The elastic constant C44, formation energy and mean nearest-neighbour distance of crystals that contain hafnium from calculation

The table lists the elastic constant C44, formation energy and mean nearest-neighbour distance of 16 crystals that contain hafnium, calculated with SevenNet-l3i5 in SevenNet 0.13.0.

| crystal | structure | C44 (GPa) | formation energy (eV/atom) | mean nearest-neighbour distance (Å) |
|---|---|---|---|---|
| HfMoSiC | R3m | 79.2 | -0.54 | 2.3085 |
| Hf3Nb3Al2C4 | P3m1 | 78.7 | -0.71 | 2.3417 |
| Hf3Co3Si2Ge | P-6 | 78.1 | -0.78 | 2.5133 |
| HfSnS4 | P-42_1m | 25.4 | -0.85 | 2.5179 |
| HfTi2C3 | I4/mmm | 151.4 | -0.87 | 2.1890 |
| Hf8Al4CN3 | P-3m1 | 70.4 | -1.02 | 2.4242 |
| Zr2Hf3C4N | R3m | 155.0 | -1.14 | 2.3025 |
| Zr2HfCN2 | I4mm | 118.8 | -1.50 | 2.2787 |
| ZrHf2TaN4 | I-4m2 | 68.5 | -1.57 | 2.2394 |
| Hf3NbN4 | Pm-3m | 72.7 | -1.59 | 2.2564 |
| Zr2HfTiN4 | I-4m2 | 100.8 | -1.71 | 2.2240 |
| HfTiCO | R3m | 69.0 | -1.76 | 2.2099 |
| HfPbO2F2 | R3m | 44.9 | -2.84 | 2.1748 |
| Zr2Hf2TiO10 | R-3m | 142.5 | -3.24 | 2.1532 |
| Ba3Zr2HfO9 | P-3m1 | 99.1 | -3.28 | 2.2875 |
| HfO2 | fluorite | 68.2 | -3.47 | 2.1979 |

The mean nearest-neighbour distance tended to rise with the formation energy. The tendency did not hold for HfTi2C3 compared with Ba3Zr2HfO9: with a higher formation energy (-0.87 eV/atom against -3.28 eV/atom), HfTi2C3 had a smaller mean nearest-neighbour distance, 2.1890 Å against 2.2875 Å. The highest formation energy in the table was found for HfMoSiC, at -0.54 eV/atom, and the lowest for HfO2, at -3.47 eV/atom.